For 10 crystals that contain phosphorus, the effective hole mass and band gap were calculated with RPBE using SIESTA 5.4.2, and the results are collected in the table below. Prior to these calculations, all structures had been relaxed using PBE.

```
crystal      structure  hole mass (mₑ)  band gap (eV)
K2Zn3P2Br2        Ima2           1.194          2.452
AlGa4P5          I-4m2           0.239          1.721
Al5As4P           Imm2           0.261          1.567
Al2In2AsP3         R3m           0.233          1.493
Al2AsP              Pm           0.292          1.407
Ga2B2PN3            Cm           0.461          1.184
Al2Ga4As3P3       P3m1           0.222          0.984
Ga10SbAsP8          Pm           0.206          0.522
In5AsP4           Imm2           0.104          0.468
Ga2In3As2P3       Imm2           0.090          0.387
```

In terms of band gap, K2Zn3P2Br2 (2.452 eV) and Ga2In3As2P3 (0.387 eV) mark the two ends of the range. Taken as a whole, the table suggests that a larger effective hole mass usually accompanies a larger band gap. One departure from the trend involves AlGa4P5 and Ga2B2PN3. The band gap is 1.721 eV for AlGa4P5 and 1.184 eV for Ga2B2PN3, whereas the effective hole mass is 0.239 mₑ and 0.461 mₑ respectively, so the effective hole mass of AlGa4P5 is smaller despite its larger band gap.